# Summary of mean nearest-neighbour distance, electron affinity and band gap for films that contain tellurium

This memo covers 17 films that contain tellurium. Their mean nearest-neighbour distance, electron affinity and band gap were calculated with Quantum ESPRESSO 7.5 using PBE, and the results are tabulated below.

| crystal | crystal structure | film | mean nearest-neighbour distance (Å) | electron affinity (eV) | band gap (eV) |
|---|---|---|---|---|---|
| Pb3TeSe2(010) | C2/m | 13.4 Å | 2.95 | 3.988 | 0.7 |
| Zn5TeS4(100) | I-4m2 | 4.0 Å | 2.30 | 3.341 | 1.7 |
| MgZnCdTe3(11-20) | P3m1 | 9.1 Å | 2.71 | 3.674 | 1.8 |
| Bi2TeO2(101) | I4/mmm | 11.5 Å | 2.43 | 3.368 | 0.6 |
| PtTeSe(11-20) | P-3m1 | 3.9 Å | 2.50 | 4.442 | 0.3 |
| Cd5Te3Se2(110) | – | 12 Å, Se at the surface | 2.74 | 4.425 | 1.0 |
| Sn4PbTe5(110) | I4/mmm | 12.9 Å | 3.02 | 3.577 | 0.6 |
| Zn4CdTe5(100) | I-4m2 | 8.9 Å | 2.65 | 3.612 | 1.6 |
| CdTe(110) | – | 9 Å, Te at the surface | 2.81 | 3.830 | 1.3 |
| Zn5TeSe2S2(100) | I-4m2 | 4.0 Å | 2.36 | 3.412 | 1.8 |
| ZnCd2Te3(11-20) | P3m1 | 4.6 Å | 2.70 | 3.406 | 2.0 |
| Zn3TeSeS(010) | Cm | 4.1 Å | 2.36 | 3.235 | 2.5 |
| SrTe(110) | rock salt | 9.5 Å | 3.24 | 2.487 | 1.8 |
| Cd2TeS(110) | – | 9 Å, S at the surface | 2.61 | 4.463 | 1.0 |
| Cd3Te2S(100) | I-4m2 | 6.8 Å | 2.68 | 4.107 | 1.2 |
| Li6TeO6(10-11) | R-3 | 5.0 Å | 1.89 | 2.081 | 2.7 |
| MgCdTe2(11-20) | P3m1 | 7.0 Å | 2.78 | 3.518 | 2.1 |

There is a general tendency for the electron affinity to be smaller where the band gap is larger. Compare MgZnCdTe3(11-20) with Bi2TeO2(101): band gap 1.8 eV against 0.6 eV, electron affinity 3.674 eV against 3.368 eV. Here the larger band gap comes with a larger electron affinity, contrary to the tendency. For electron affinity, the extremes are Cd2TeS(110) at 4.463 eV and Li6TeO6(10-11) at 2.081 eV, the former being the largest and the latter the smallest in the table.